The table below lists the band gap, elastic constant C33, elastic constant C13 and density of 9 crystals that contain iodine, all calculated with GFN1-xTB in tblite 0.8.0.

| crystal | band gap (eV) | C33 (GPa) | C13 (GPa) | density (g/cm³) |
|---|---|---|---|---|
| CuAg3I4 (R-3m) | 1.6 | 82.68 | 53 | 6.704 |
| Ag3IBr2 (P-3m1) | 1.7 | 61.35 | 50 | 6.394 |
| Ag5I4F (I4/mmm) | 0.9 | 81.79 | 32 | 6.307 |
| Ag2ICl (R-3m) | 1.5 | 55.32 | 49 | 6.225 |
| Cu3IBr2 (P-3m1) | 1.3 | 94.86 | 53 | 6.146 |
| Ag2I3 (R-3c) | 0.0 | 57.08 | 44 | 6.134 |
| Cu2HgI4 (I-42m) | 2.9 | 29.98 | 14 | 5.919 |
| Cu2ICl (R-3m) | 1.0 | 97.65 | 57 | 5.856 |
| CuI (wurtzite) | 2.7 | 90.55 | 37 | 5.320 |

No crystal here goes above the density of CuAg3I4, which is 6.704 g/cm³, or below that of CuI, which is 5.320 g/cm³. Sorting by density leaves the elastic constant C13 scattered without a clear pattern. Taking the 5 crystals that contain silver on their own, their density averages 6.353 g/cm³. For the remaining crystals the mean is 5.810 g/cm³.